We calculated the density, lattice parameter a, density of states near the Fermi level and Fermi velocity of 12 crystals with the rock-salt structure with optB88-vdW, using CP2K, and list them in the table.

```
crystal  density (g/cm³)  a (Å)  DOS within 0.2 eV of the Fermi level (states/eV per atom)  mean Fermi velocity (×10⁵ m/s)
MoN                8.882  4.349                                                       0.89                             5.6
AuF               11.308  5.025                                                       0.88                             2.4
TiAs               5.763  5.211                                                       0.84                             4.1
PdTe               8.533  5.669                                                       0.66                             9.1
TiB                4.178  4.535                                                       0.62                             5.7
AgF                6.843  4.975                                                       0.61                             1.6
TaSi              10.106  5.160                                                       0.58                             6.5
HgSe               9.332  5.838                                                       0.58                             5.8
GaSe               5.682  5.581                                                       0.46                             8.9
GaS                4.533  5.303                                                       0.45                             8.1
LuS                8.927  5.361                                                       0.41                             9.6
TiSi               3.803  5.100                                                       0.28                             3.5
```

Among these crystals, MoN has the smallest lattice parameter a, 4.349 Å, and HgSe the largest, 5.838 Å. On the whole, the Fermi velocity is higher where the lattice parameter a is larger, although the rule is not strict. Not every pair fits, however. Compared with MoN, AuF has the larger lattice parameter a, 5.025 Å against 4.349 Å, and still its Fermi velocity of 2.4 ×10⁵ m/s is lower than the 5.6 ×10⁵ m/s of MoN. The same departure appears when HgSe is set against LuS, since HgSe has the larger lattice parameter a of the two (5.838 Å versus 5.361 Å) while its Fermi velocity is lower, at 5.8 ×10⁵ m/s as opposed to 9.6 ×10⁵ m/s.